**Crystals of space group P1: density, formation energy, volume per atom and band gap**

Each row of the table is one of 15 crystals of space group P1. The columns give the density, formation energy, volume per atom and band gap. All entries were obtained with PBE+D3(BJ) in VASP 6.6.1.

```
crystal      density (g/cm³)  formation energy (eV/atom)  volume per atom (Å³)  band gap (eV)
NbWMo2O8                7.09                      -2.010                  11.6            0.0
TaW2MoS8                7.14                      -1.019                  17.5            0.0
TaNbW2S8                6.97                      -1.054                  17.8            0.0
SbAsP2                  5.05                       0.093                  21.2            0.0
W4Se3S5                 8.54                      -0.798                  18.4            0.9
SeS                     3.87                      -0.017                  23.9            1.1
YTaBr3Cl5               3.80                      -1.662                  30.0            1.4
SbI3Cl3F5               3.62                      -1.259                  26.9            1.4
YTaBr7Cl                4.47                      -1.524                  32.1            1.5
SeS5                    2.77                      -0.061                  23.9            1.6
Ti2Br3Cl5               3.19                      -1.556                  26.6            2.0
TiBrCl3                 3.00                      -1.587                  25.9            2.0
ZrHf2TiCl16             3.30                      -1.868                  26.7            2.5
ZrBr3Cl                 3.89                      -1.703                  31.3            2.8
ZrHfBr7Cl               4.52                      -1.676                  31.8            2.8
```

In most pairs of crystals, the one with the larger band gap also has the larger volume per atom. TiBrCl3 does not fit this pattern when set beside YTaBr3Cl5. Its band gap is larger, 2.0 eV against 1.4 eV. Its volume per atom is smaller, 25.9 Å³ against 30.0 Å³. The mean volume per atom is 16.3 Å³ for the 4 crystals that contain tungsten. For the rest it is 27.3 Å³. Not every crystal listed has necessarily been made. Some exist only on paper. Calculations of this kind cannot decide the question.